# Comparing effective electron mass, band gap and effective hole mass across crystals that contain oxygen

The effective electron mass, band gap and effective hole mass shown below were not measured but calculated, with PBEsol in VASP, for 8 crystals that contain oxygen. We should keep in mind that the mean atomic mass is fixed by the formula and is therefore not a calculated result. Keep in mind that PBEsol tends to give band gaps that are smaller than those found in measurements.

| crystal | electron mass (mₑ) | mean atomic mass (u) | band gap (eV) | hole mass (mₑ) |
|---|---|---|---|---|
| LaTaO4 (Pbca) | 0.51 | 64 | 2.531 | 0.9 |
| ZnIn2O4 (Pnma) | 0.22 | 51 | 0.670 | 1.6 |
| LaY3O6 (R3) | 0.54 | 50 | 4.159 | 1.8 |
| SrSc2HfO6 (Imm2) | 1.31 | 45 | 3.826 | 1.1 |
| TiGe2SnO6 (P4/mmm) | 0.28 | 41 | 1.503 | 1.3 |
| Al3InO4 (Amm2) | 0.99 | 32 | 2.147 | 1.0 |
| Mg4TiSnO8 (F-43m) | 0.35 | 28 | 2.958 | 1.0 |
| Li7NbO6 (R3) | 2.48 | 17 | 3.808 | 1.2 |

There is a clear trend between the effective electron mass and the band gap. On the whole, the crystals with a larger effective electron mass also show a larger band gap. We should not expect the rule to hold for every pair. For Al3InO4 and Mg4TiSnO8, the effective electron mass values are 0.99 mₑ and 0.35 mₑ, so Al3InO4 has the larger one, but the band gap values are 2.147 eV and 2.958 eV, and the band gap of Al3InO4 is smaller.